SIESTA 5.4.2 was used to compute the maximum atomic spin moment and density of states near the Fermi level of 8 crystals that contain cobalt with BLYP. The table collects the results.

| crystal | structure | max. spin moment of an atom (μB) | DOS within 0.2 eV of the Fermi level (states/eV per atom) |
|---|---|---|---|
| TiCo | CsCl type | 0.9 | 0.99 |
| CoRu | CsCl type | 1.5 | 2.06 |
| AlCo3 | Immm | 1.5 | 1.08 |
| CoCu | NiAs type | 1.6 | 0.96 |
| Co3Cu | C2/m | 1.7 | 1.06 |
| CoNi | NiAs type | 1.7 | 1.12 |
| Co3Pd | C2/m | 1.8 | 1.08 |
| Mn2CoSnO6 | R3 | 4.1 | 0.40 |

The density of states near the Fermi level ranges from 0.40 states/eV per atom for Mn2CoSnO6 up to 2.06 states/eV per atom for CoRu. In this set, the density of states near the Fermi level does not track the maximum atomic spin moment. The two seem unrelated.